**Notes on work function and density of states near the Fermi level of films that contain nickel**

For 6 films that contain nickel I calculated the work function and density of states near the Fermi level with LDA, using SIESTA. The results are in the table. The geometries come from an earlier relaxation with r2SCAN.

| crystal | crystal structure | film | work function (eV) | DOS within 0.2 eV of the Fermi level (states/eV per atom) |
|---|---|---|---|---|
| NiPdSi2(110) | Pmm2 | 9.1 Å | 4.892 | 0.26 |
| InNiAg(11-20) | P3m1 | 6.6 Å | 4.633 | 0.60 |
| Ni2SiGe(010) | Pmc2_1 | 5.6 Å | 4.416 | 0.64 |
| NiSi(010) | Pmmn | 6.6 Å | 4.808 | 0.35 |
| ZnNi(110) | P4/mmm | 3.8 Å | 4.446 | 0.56 |
| HfNiGe2(100) | Pmn2_1 | 7.8 Å | 4.304 | 0.58 |

Sorting by work function roughly reverses the order by density of states near the Fermi level, since larger work functions tend to come with lower densities of states near the Fermi level. One pair that does not fit is InNiAg(11-20) (work function 4.633 eV, density of states near the Fermi level 0.60 states/eV per atom) and ZnNi(110) (work function 4.446 eV, density of states near the Fermi level 0.56 states/eV per atom). The work function of InNiAg(11-20) is larger, and still its density of states near the Fermi level is higher. Among the entries, 3 crystals contain silicon. Their mean density of states near the Fermi level is 0.42 states/eV per atom, while the others average 0.58 states/eV per atom. The density of states near the Fermi level ranges from 0.26 states/eV per atom for NiPdSi2(110) to 0.64 states/eV per atom for Ni2SiGe(010).